# Computed maximum gap near the Fermi level, maximum shift of a host atom and outward shift of the neighbours of point defects in crystals that contain arsenic

We run the unnamed code with r2SCAN on 9 point defects in crystals that contain arsenic and report their calculated maximum gap near the Fermi level, maximum shift of a host atom and outward shift of the neighbours in the table.

```
crystal      crystal structure                                               defect  max. gap near the Fermi level (eV)  max. shift of a host atom (Å)  mean outward shift of neighbours (Å)
Tl3AsSe3                   R3m                  As-on-Tl antisite, cell of 28 atoms                                 0.5                           0.35                                  0.01
In2CdSiAs4               I-42m                  Cd-on-In antisite, cell of 32 atoms                                 0.6                           0.03                                 -0.01
AlGa3In2As6                 Cm    Ga-on-In antisite (site 1 of 2), cell of 36 atoms                                 0.7                           0.15                                 -0.14
Al5As2P3                 I-4m2                         As vacancy, cell of 49 atoms                                 0.7                           0.38                                 -0.27
BAs                zinc blende                          B vacancy, cell of 53 atoms                                 0.8                           0.02                                 -0.02
Ga5As4P                   Imm2  Ga vacancy (next to 2 As and 2 P), cell of 29 atoms                                 1.1                           0.28                                 -0.18
Al2In2AsP3                Pmm2    In-on-Al antisite (next to 4 P), cell of 32 atoms                                 1.7                           0.15                                  0.15
CuPbAsO4                   P-1            O vacancy (site 1 of 4), cell of 27 atoms                                 2.1                           0.25                                 -0.23
LuAsO4                I4_1/amd                         Lu vacancy, cell of 47 atoms                                 4.4                           0.17                                  0.09
```

At 4.4 eV, the maximum gap near the Fermi level of the Lu vacancy in LuAsO4 exceeds that of every other crystal here, and at 0.5 eV, the maximum gap near the Fermi level of the As-on-Tl antisite in Tl3AsSe3 falls below all the rest. Sorting by the maximum gap near the Fermi level leaves the outward shift of the neighbours without any clear pattern.